Calculated with vdW-DF in SIESTA 5.4.2, the electron affinity, minimum direct gap and ionisation energy of 9 films that contain gallium are listed here. Relaxation of the structures was done earlier, with PBE.

| crystal | crystal structure | film | electron affinity (eV) | minimum direct gap (eV) | ionisation energy (eV) |
|---|---|---|---|---|---|
| Ga2In3As4P(11-20) | R3m | 6.3 Å | 4.4 | 0.874 | 5.05 |
| GaN(110) | zinc blende | 8.0 Å | 4.3 | 1.598 | 5.79 |
| Al6Ga4As5P5(100) | – | 8 Å, P at the surface | 4.0 | 1.433 | 5.44 |
| AlGaO3(100) | C2/m | 5.9 Å | 4.0 | 3.045 | 7.04 |
| Al3Ga2As5(100) | – | 8 Å, As at the surface | 3.9 | 1.353 | 5.26 |
| Al6Ga4Sb5As5(100) | – | 8 Å, Sb at the surface | 3.8 | 0.764 | 4.55 |
| AgGaS2(110) | I-42d | 4.1 Å | 3.7 | 2.808 | 6.29 |
| Ga2SbP(11-20) | R3m | 4.1 Å | 3.6 | 1.756 | 5.12 |
| AlGa4As5(010) | Cm | 4.1 Å | 3.5 | 1.942 | 5.26 |

- The highest ionisation energy is that of AlGaO3(100), at 7.04 eV, and the lowest is that of Al6Ga4Sb5As5(100), at 4.55 eV.
- As a rule, though not in every case, the crystals with a higher ionisation energy also have a larger minimum direct gap.
- An exception is GaN(110). Its ionisation energy, 5.79 eV, is higher than that of AlGa4As5(010), 5.26 eV, but its minimum direct gap, 1.598 eV, is smaller than the 1.942 eV of AlGa4As5(010).
- Split by whether they contain arsenic, the crystals give mean ionisation energies of 5.11 eV for the 5 that do and 6.06 eV for the others.